Table of heat capacity at 300 K and lattice parameter a for crystals of space group P4_2/mnm

For 9 crystals of space group P4_2/mnm, I calculated the heat capacity at 300 K and lattice parameter a with r2SCAN as implemented in VASP. The results are collected in the following table.

| crystal | isobaric heat capacity at 300 K (J/(K·mol of atoms)) | a (Å) |
|---|---|---|
| BeO | 13.1 | 4.612 |
| AlN | 14.9 | 5.282 |
| GaN | 17.7 | 5.477 |
| MgO | 17.9 | 5.490 |
| CdO | 21.2 | 6.118 |
| GaP | 21.9 | 6.652 |
| AlAs | 22.1 | 6.892 |
| InP | 22.7 | 7.199 |
| Ge | 23.2 | 5.579 |

The heat capacity at 300 K and the lattice parameter a mostly rise together in this table: a higher heat capacity at 300 K usually goes with a larger lattice parameter a. This does not hold for Ge and GaP. Although the heat capacity at 300 K of Ge is higher (23.2 J/(K·mol of atoms) compared with 21.9 J/(K·mol of atoms)), its lattice parameter a of 5.579 Å is smaller than the 6.652 Å of GaP.